**Density of states near the Fermi level, lattice parameter a and lattice parameter b of crystals of space group Imma**

For this part of the report we calculated the density of states near the Fermi level, lattice parameter a and lattice parameter b of 8 crystals of space group Imma using LDA in VASP, and the results are collected in the table.

```
crystal,DOS within 0.2 eV of the Fermi level (states/eV per atom),a (Å),b (Å)
VMoN,0.495,4.02,4.158
TiMoN,0.606,4.12,4.229
AgPtPb,0.646,5.53,5.628
Sn,0.451,5.71,5.873
AlPtPb,0.251,5.60,6.091
CdPtPb,0.377,5.61,6.225
HgPtPb,0.415,5.59,6.459
InPtPb,0.268,5.71,6.614
```

Crystals with a larger lattice parameter b mostly have a lower density of states near the Fermi level. AgPtPb and VMoN depart from this pattern. The lattice parameter b is larger for AgPtPb (5.628 Å) than for VMoN (4.158 Å), yet the density of states near the Fermi level of AgPtPb, at 0.646 states/eV per atom, is higher than the 0.495 states/eV per atom found for VMoN. For the 5 crystals in the table that contain lead, the mean density of states near the Fermi level comes to 0.391 states/eV per atom. For all the others it is 0.517 states/eV per atom.